Here you find 13 crystals of three elements with their density of states near the Fermi level, mean nearest-neighbour distance and Fermi velocity, each calculated with rev-vdW-DF2 in CP2K.

```
crystal     structure  DOS within 0.2 eV of the Fermi level (states/eV per atom)  mean nearest-neighbour distance (Å)  mean Fermi velocity (×10⁵ m/s)
Mg2ZnAg       Heusler                                                        0.3                                2.872                           12.89
AlCu2Ag         F-43m                                                        0.3                                2.640                           12.54
AlCuAg   half-Heusler                                                        0.4                                2.566                           11.18
B2PN             R-3m                                                        0.3                                1.939                            9.44
Hf2CN          P4/mmm                                                        0.2                                2.284                            9.13
Li2InPd         F-43m                                                        0.4                                2.768                            8.75
TiNbN2           R-3m                                                        0.4                                2.143                            7.07
AuBiS2           P3m1                                                        0.3                                2.613                            4.98
TaMoN2          P-6m2                                                        0.5                                2.200                            4.71
Ca2GaSi          Amm2                                                        0.3                                2.838                            4.21
TiTaW2           Cmm2                                                        1.1                                2.731                            3.64
V2PN             R-3m                                                        0.7                                2.137                            2.59
Sc2AlAg         F-43m                                                        1.4                                2.938                            1.50
```

The mean nearest-neighbour distance ranges from 1.939 Å for B2PN up to 2.938 Å for Sc2AlAg. The mean nearest-neighbour distance goes up and down with no clear dependence on the density of states near the Fermi level.